## Calculated volume per atom and density of crystals of the NiAs type

This table contains volume per atom and density of 10 crystals of the NiAs type. The values come from HSE06 calculations run in the unnamed code. The column for mean atomic mass is computed from the formula alone.

```
crystal	volume per atom (Å³)	mean atomic mass (u)	density (g/cm³)
MgS	17.6	28.18	2.658
AlP	15.9	28.98	3.027
AlAs	18.0	50.95	4.699
NbN	10.6	53.46	8.352
NiSn	16.9	88.70	8.717
PdTe	21.4	117.01	9.082
MoN	9.7	54.98	9.377
InAu	22.6	155.89	11.474
HfN	11.6	96.25	13.801
TaN	10.5	97.48	15.424
```

Mean atomic mass and density tend to move together here. Crystals with a higher mean atomic mass mostly show a higher density. PdTe and HfN do not follow this tendency. PdTe has the higher mean atomic mass (117.01 u against 96.25 u), but its density is lower (9.082 g/cm³ against 13.801 g/cm³).

Its heavier atoms would make PdTe denser than HfN if both packed equally tightly. They do not: the volume per atom of PdTe is 21.4 Å³, that of HfN 11.6 Å³, and this is what makes PdTe the less dense crystal. The highest density in the table belongs to TaN (15.424 g/cm³), the lowest to MgS (2.658 g/cm³).